**A table of band gap and effective electron mass for crystals of two elements**

The table below lists the band gap and effective electron mass of 11 crystals of two elements, all calculated with PBEsol in CP2K. The geometries come from an earlier relaxation with PBE.

```
crystal	structure	band gap (eV)	electron mass (mₑ)
CaF2	fluorite	6.92	0.54
SiO2	C2/c	5.42	0.54
MnF2	rutile	2.20	0.49
Ge3N4	P31c	2.02	0.24
GaP	wurtzite	1.16	0.17
Si13Ge3	Pm	0.54	0.25
InP	wurtzite	0.38	0.03
TiO2	P3_221	3.29	1.15
NaS	P-62m	0.67	0.37
NiF2	rutile	1.18	2.04
Si13Ge3	Cm	0.58	0.26
```

There is a general tendency for the band gap to be larger in crystals whose effective electron mass is larger. Exceptions exist. For NaS, the effective electron mass is 0.37 mₑ and the band gap 0.67 eV, for Ge3N4 they are 0.24 mₑ and 2.02 eV, so the effective electron mass of NaS is larger while its band gap is smaller. The 3 crystals that contain fluorine have a mean effective electron mass of 1.02 mₑ. The rest average 0.38 mₑ.